**Computed formation energy, density and volume per atom for crystals that contain copper**

This table gives calculated values, not measured ones: the formation energy, density and volume per atom of 13 crystals that contain copper, obtained with PBEsol in GPAW. The mean atomic mass in the table follows from the formula and is not a calculated result. Calculations of this kind do not show whether all of these crystals can be made, and some of them exist only on paper.

```
crystal,structure,formation energy (eV/atom),density (g/cm³),volume per atom (Å³),mean atomic mass (u)
ScCuF4,R-3m,-2.7673,4.42,11.547,31
Mn3Al6CoCu2,P4/mmm,-0.2990,5.66,12.525,43
Al2NiCu5,R-3m,-0.2051,7.51,11.898,54
Al2CuRu,Cmme,-0.4810,6.88,13.190,55
Zn2InCuS4,I-42m,-0.6720,4.54,20.000,55
LiLaCu4Ge4,P4mm,-0.2903,6.72,17.052,69
CuRh,WC type,0.1121,10.78,12.816,83
CuAgSnSe3,Cm,-0.2258,5.88,24.793,88
InNiCuSn,F-43m,0.3179,8.68,17.011,89
Cu2SnSb,Cmmm,0.2255,8.33,18.315,92
Ni3Cu2AuSn2,Pm,-0.1064,11.03,13.886,92
In3Cu2Au,P-3m1,-0.0795,9.52,19.428,111
CoCuW2,P4/mmm,0.2089,15.45,13.172,123
```

The formation energy ranges from -2.7673 eV/atom for ScCuF4 to 0.3179 eV/atom for InNiCuSn. Where the formation energy is higher, the density is mostly higher too. Cu2SnSb departs from this tendency: its formation energy is higher than that of Ni3Cu2AuSn2 (0.2255 eV/atom against -0.1064 eV/atom), yet its density is lower (8.33 g/cm³ against 11.03 g/cm³).